**Computed density and mean nearest-neighbour distance across crystals of space group P3m1**

Collected below are 11 crystals of space group P3m1 and their density and mean nearest-neighbour distance, each value the result of an EAM calculation in LAMMPS.

| crystal | density (g/cm³) | mean nearest-neighbour distance (Å) |
|---|---|---|
| Ti2TaCo8W | 9.94 | 2.51 |
| Co5Ni4Pd | 9.16 | 2.50 |
| Fe3CoNi2 | 8.28 | 2.45 |
| AlNi2Ag | 7.39 | 2.58 |
| AlCoAg | 7.18 | 2.68 |
| NiCu2Ag | 9.14 | 2.57 |
| Fe2Co7Ni | 8.68 | 2.50 |
| TaAl | 9.84 | 2.86 |
| CoCuAgPd | 8.95 | 2.54 |
| FeCo6Ni5 | 8.76 | 2.50 |
| FeCo3Pd2 | 9.77 | 2.55 |

Looking at mean nearest-neighbour distance alone, TaAl leads with 2.86 Å, and Fe3CoNi2 trails with 2.45 Å. As for mean nearest-neighbour distance and density, the table gives no sign that one tracks the other. Although AlNi2Ag and NiCu2Ag share nearly the same mean nearest-neighbour distance (2.58 Å and 2.57 Å), they differ clearly in density, with 7.39 g/cm³ and 9.14 g/cm³.